What follows is a table of 15 crystals of space group P-6m2 that contain carbon together with their density of states near the Fermi level, mean nearest-neighbour distance and formation energy. The values are not measured but calculated, using PBE as implemented in Quantum ESPRESSO.

```
crystal    DOS within 0.2 eV of the Fermi level (states/eV per atom)  mean nearest-neighbour distance (Å)  formation energy (eV/atom)
Zr4AlCdC2                                                        0.6                               2.5057                       -0.65
Hf4AlCdC2                                                        0.4                               2.4747                       -0.66
Ti4AlCdC2                                                        0.5                               2.3289                       -0.67
Ti4AlGeC2                                                        0.4                               2.2918                       -0.81
Ti4ZnGeC2                                                        0.5                               2.2886                       -0.73
TaW2C3                                                           0.4                               2.2113                       -0.22
TaW2CN2                                                          0.3                               2.2071                       -0.54
W2MoC3                                                           0.2                               2.2028                       -0.20
Nb2MoCN2                                                         0.3                               2.2012                       -0.65
NbMo2CN2                                                         0.3                               2.1983                       -0.62
Nb2WCN2                                                          0.3                               2.1976                       -0.63
Li6SeC                                                           0.1                               2.1883                       -0.25
Li6CS                                                            0.1                               2.1609                       -0.30
NbCrC2                                                           0.6                               2.1199                       -0.04
SiBC                                                             0.2                               1.9498                        0.47
```

Among these crystals the mean nearest-neighbour distance is largest for Zr4AlCdC2, at 2.5057 Å, and smallest for SiBC, at 1.9498 Å. A tendency can be seen between the two properties, in that a larger mean nearest-neighbour distance usually comes with a lower formation energy. A departure from this tendency is seen for TaW2C3 and Nb2WCN2. Of the two, TaW2C3 has the larger mean nearest-neighbour distance, 2.2113 Å compared with 2.1976 Å, whereas its formation energy, -0.22 eV/atom, is higher than the -0.63 eV/atom of Nb2WCN2. Zr4AlCdC2 and Ti4ZnGeC2 form another such case. The mean nearest-neighbour distance of Zr4AlCdC2 (2.5057 Å) is larger than that of Ti4ZnGeC2 (2.2886 Å), and still the formation energy of Zr4AlCdC2 is higher, at -0.65 eV/atom compared with -0.73 eV/atom.